Computed elastic constant C12 and Young's modulus for a set of crystals of space group P4/mmm

This data set lists the elastic constant C12 and Young's modulus of 7 crystals of space group P4/mmm, all calculated with SevenNet-0 in SevenNet.

```
crystal,C12 (GPa),Young's modulus (GPa)
Ca2ZrTiO6,132.79,222.9
Cs2IBr,3.53,7.9
Ta3WMo2,208.80,118.8
SnPb3Te4,41.24,54.2
Sr2IrSnO6,94.75,168.4
BaCaRu2O6,139.85,122.3
Cs2SnPbF6,23.70,42.5
```

The elastic constant C12 is highest for Ta3WMo2, with 208.80 GPa, and lowest for Cs2IBr, with 3.53 GPa. Looking at the elastic constant C12 and the Young's modulus side by side, the two tend to increase together: a higher elastic constant C12 mostly comes with a higher Young's modulus. One departure from this trend is Ta3WMo2: its elastic constant C12 of 208.80 GPa is higher than that of Ca2ZrTiO6 (132.79 GPa), yet its Young's modulus, 118.8 GPa, is lower than the 222.9 GPa of Ca2ZrTiO6. Taken together, the 3 crystals in the table that contain tin reach a mean elastic constant C12 of 53.23 GPa, while the others average 121.24 GPa.